# Crystals that contain gallium and their minimum direct gaps

So far, 10 crystals that contain gallium have been calculated with SCAN in GPAW 26.7.0, and their minimum direct gaps are listed in the table. These results rest on structures relaxed earlier with PBEsol. The column of mean atomic masses follows from each formula and needs no calculation.

| crystal | minimum direct gap (eV) | mean atomic mass (u) |
|---|---|---|
| Al5GaN6 (P3m1) | 4.123 | 24.1 |
| Ga3InP4 (I-42m) | 1.817 | 56.0 |
| Al2GaAsP2 (P3m1) | 2.060 | 43.4 |
| GaInCu2O4 (P2/m) | 0.880 | 47.0 |
| GaAl3N4 (P-43m) | 4.019 | 25.8 |
| Ga2AsP (R3m) | 1.411 | 61.3 |
| Ga3AlAs4 (I-42m) | 1.101 | 67.0 |
| GaN (wurtzite) | 2.432 | 41.9 |
| Ga3InB2P6 (P3m1) | 0.453 | 44.3 |
| YScGaN3 (P3m1) | 2.243 | 40.9 |

With some exceptions, the crystals whose minimum direct gap is larger show a lower mean atomic mass. Against this trend, Ga2AsP has a larger minimum direct gap than Ga3InB2P6 (1.411 eV and 0.453 eV), but its mean atomic mass of 61.3 u is higher than the 44.3 u of Ga3InB2P6. Ranked by minimum direct gap, Al5GaN6 stands at the top with 4.123 eV and Ga3InB2P6 at the bottom with 0.453 eV.